We calculated the formation energies of 19 crystals that contain carbon with RPA@r2SCAN, running the calculations in VASP. The table gathers the results. The geometry of each crystal comes from an earlier relaxation with r2SCAN, a separate method. Unlike the other values, the mean atomic mass is simply worked out from the formula of each crystal.

```
crystal       structure  formation energy (eV/atom)  mean atomic mass (u)
Si3GeC2          Cmc2_1                      0.0244                  30.2
TiSiC2           Pmc2_1                     -0.1519                  25.0
LiAlC2O6            R-3                     -2.1183                  15.4
Ge3C5                Cm                      0.6417                  34.7
ZrSi4C5            P3m1                     -0.1639                  26.4
Nb4CN3             Cmmm                     -0.9649                  53.2
Mg2C       antifluorite                      0.0850                  20.2
TaWSi2C4           P3m1                      0.1030                  58.6
Ta3WC4            Pm-3m                     -0.4916                  96.8
TiMoCN              R3m                     -0.7557                  42.5
Ga4SeC2S            I-4                     -0.2899                  51.7
TaNbWC3            P3m1                     -0.3962                  82.3
Zr3C2N            P-3m1                     -1.3402                  52.0
Hf4C3O             R-3m                     -1.4693                  95.7
Ga4C3              R-3m                      0.3887                  45.0
Zr2HfSiC4          P3m1                     -0.2096                  54.6
B2CS              I-42d                     -0.3334                  16.4
ZrMo3CN3           P3m1                     -0.5700                  54.1
Cr2Al2C3           C2/m                      0.1130                  27.7
```

For formation energy, the table runs from -2.1183 eV/atom for LiAlC2O6 up to 0.6417 eV/atom for Ge3C5. For mean atomic mass and formation energy, this table shows no clear relation. Group the crystals by whether they contain nitrogen. The 4 that do have a mean formation energy of -0.9077 eV/atom, the others one of -0.2846 eV/atom.